Overview of crystals that contain niobium with calculated effective hole mass, band gap and formation energy

The values in this table come from PBEsol calculations in ABINIT and cover the effective hole mass, band gap and formation energy of 11 crystals that contain niobium. The mean atomic mass column derives from the formula of each crystal, not from the calculations.

| crystal | structure | hole mass (mₑ) | band gap (eV) | formation energy (eV/atom) | mean atomic mass (u) |
|---|---|---|---|---|---|
| LiNbS3 | C2/m | 0.3 | 0.4 | -1.02 | 39.21 |
| KLiNb2Se4 | P-3m1 | 0.6 | 0.6 | -1.09 | 68.47 |
| NbAlPb2O6 | Amm2 | 0.5 | 1.3 | -2.20 | 63.03 |
| NbGaPb2O6 | Amm2 | 0.5 | 2.0 | -1.91 | 67.30 |
| Nb2PbO6 | P-31m | 0.7 | 2.1 | -2.42 | 54.33 |
| Sr2NbBiO6 | I4/m | 0.4 | 2.1 | -2.51 | 57.31 |
| NbBiO4 | I4_1/amd | 0.6 | 2.7 | -2.06 | 60.98 |
| YNbSi2O8 | I-4 | 1.5 | 2.8 | -2.95 | 30.50 |
| NbInPb2O6 | Amm2 | 0.7 | 2.8 | -1.82 | 71.81 |
| LiNbO3 | R3c | 1.8 | 3.5 | -2.64 | 29.57 |
| LiNbO3 | C2/m | 1.5 | 3.6 | -2.59 | 29.57 |

Crystals with a larger effective hole mass mostly have a larger band gap as well. The tendency does not hold between KLiNb2Se4 and Sr2NbBiO6: the effective hole mass is 0.6 mₑ for KLiNb2Se4 and 0.4 mₑ for Sr2NbBiO6, but the band gap is 0.6 eV for KLiNb2Se4 and 2.1 eV for Sr2NbBiO6, so KLiNb2Se4 has the smaller band gap. The effective hole mass ranges from 0.3 mₑ for LiNbS3 to 1.8 mₑ for LiNbO3 (R3c).

Band gaps calculated with PBEsol are usually smaller than measured ones.